Computed effective electron mass and band gap of crystals of space group P1

We run PBE calculations in SIESTA on 13 crystals of space group P1 and collect their effective electron mass and band gap in the table below. The structures we start from come out of an earlier relaxation with PBEsol, not with the method used here.

```
crystal         electron mass (mₑ)  band gap (eV)
YScTa2O8                     1.998          3.259
Zn4Cd6TeSe3S6                0.119          1.243
Hf3Si2Ge2SnO16               1.216          3.697
Sc2AlGa4InO12                0.317          2.664
LiMg2Ag3C4O12                0.747          1.858
ZrHf2Sn3N8                   0.279          1.188
ScInSiGeO7                   0.440          3.368
Si3GeSnC                     0.228          0.308
YSc2In2N5                    0.473          1.441
Li3Mg2AgC4O12                1.330          3.035
Y2Sc6AlGaN10                 0.266          0.341
ZrHf3S8                      0.633          0.958
HfSi2Ge2Sn3O16               0.584          2.998
```

Effective electron mass and band gap tend to move together here: a larger effective electron mass usually comes with a larger band gap. Not every pair follows it. LiMg2Ag3C4O12 has an effective electron mass of 0.747 mₑ and ScInSiGeO7 one of 0.440 mₑ, but the band gap of LiMg2Ag3C4O12 is 1.858 eV, which is smaller than the 3.368 eV of ScInSiGeO7. The band gap runs from 0.308 eV for Si3GeSnC up to 3.697 eV for Hf3Si2Ge2SnO16.